### Computed density and volume per atom, crystals of space group Pnma

The table lists density and volume per atom for 13 crystals of space group Pnma, calculated with PET-OMat-S in UPET. The mean atomic mass follows directly from the formula and is not a calculated value.

| crystal | mean atomic mass (u) | density (g/cm³) | volume per atom (Å³) |
|---|---|---|---|
| LiMnAsO4 | 28.69 | 3.9 | 12.09 |
| SrRuO3 | 47.34 | 6.3 | 12.44 |
| GdScO3 | 50.04 | 6.5 | 12.80 |
| SrCO3 | 29.53 | 3.6 | 13.51 |
| RhSi | 65.50 | 7.8 | 14.00 |
| LaLuO3 | 72.38 | 8.2 | 14.69 |
| TaIrSi | 133.75 | 14.9 | 14.94 |
| SrCaO2 | 39.92 | 4.1 | 16.26 |
| TiSe | 63.42 | 6.0 | 17.58 |
| HfPbS3 | 96.37 | 6.4 | 24.82 |
| ZnSbS | 73.07 | 4.6 | 26.20 |
| Ba2ZnS3 | 72.70 | 4.4 | 27.53 |
| Ca3Au | 79.30 | 4.0 | 33.00 |

The volume per atom ranges from 12.09 Å³ for LiMnAsO4 to 33.00 Å³ for Ca3Au. Where the volume per atom is larger, the mean atomic mass is higher in most cases. Not every pair follows this. For Ba2ZnS3 the volume per atom is 27.53 Å³, for TaIrSi it is 14.94 Å³, yet the mean atomic mass of Ba2ZnS3, at 72.70 u, is lower than the 133.75 u of TaIrSi. RhSi and SrCaO2 give one more exception. Although the volume per atom of SrCaO2 is larger (16.26 Å³ compared with 14.00 Å³), the mean atomic mass of SrCaO2 is lower: 39.92 u compared with 65.50 u for RhSi.